**Crystals that contain carbon, mean nearest-neighbour distance and density**

Calculated values, LDA in VASP 6.6.1: mean nearest-neighbour distance and density for 7 crystals that contain carbon, one row per crystal. Unlike the other columns, the mean atomic mass is not computed but read off the formula.

```
crystal   structure  mean nearest-neighbour distance (Å)  density (g/cm³)  mean atomic mass (u)
Ta2SiC         Pmm2                                2.333            11.91                100.50
HfC          P6_3mc                                2.156            11.38                 95.25
VMoC           P3m1                                2.028             7.82                 52.97
Ag2BC2       I4/mmm                                1.750             7.07                 50.11
Si5Sn2C        Cmm2                                2.188             4.07                 48.73
Si3GeC4        Pmm2                                1.863             3.89                 25.62
MgZnC2N4       P2/m                                1.456             3.43                 21.22
```

I see a tendency for the density to be higher where the mean nearest-neighbour distance is larger. One exception is Si5Sn2C: its mean nearest-neighbour distance is larger than that of VMoC (2.188 Å against 2.028 Å), yet its density is lower (4.07 g/cm³ against 7.82 g/cm³).